### Volume per atom and minimum optical phonon frequency of crystals that contain aluminium

This table holds calculated volume per atom and minimum optical phonon frequency of 8 crystals that contain aluminium. Method: HSE06, program: VASP. The mean atomic mass is not a calculated result. It follows from the formula.

| crystal | volume per atom (Å³) | min. optical phonon at Γ (cm⁻¹) | mean atomic mass (u) |
|---|---|---|---|
| AlBN2 (R3m) | 8.13 | 317.89 | 16.45 |
| Al2O3 (R-3c) | 8.47 | 306.34 | 20.39 |
| Al2Co (antifluorite) | 14.54 | 272.18 | 37.63 |
| MgZrAlIr (F-43m) | 16.41 | 153.06 | 83.68 |
| AlAgSe2 (I-42d) | 24.74 | 33.27 | 73.20 |
| LiMg2AlSe4 (I-42m) | 24.77 | 81.36 | 49.80 |
| Mg2AlAgSe4 (I-42m) | 25.52 | 49.62 | 62.42 |
| AlAgTe2 (P-4m2) | 30.77 | 46.17 | 97.51 |

The minimum optical phonon frequency is highest for AlBN2, at 317.89 cm⁻¹, and lowest for AlAgSe2, at 33.27 cm⁻¹. The minimum optical phonon frequency and the volume per atom tend to move in opposite directions: a higher minimum optical phonon frequency mostly comes with a smaller volume per atom.

Mg2AlAgSe4 does not fit this trend. Its minimum optical phonon frequency is higher than that of AlAgSe2 (49.62 cm⁻¹ against 33.27 cm⁻¹), yet its volume per atom is larger (25.52 Å³ against 24.74 Å³). Averaged over the 3 crystals that contain silver, the minimum optical phonon frequency is 43.02 cm⁻¹. The remaining crystals average 226.17 cm⁻¹. Whether each of these crystals can be made is beyond what these calculations show. Some are known only on paper.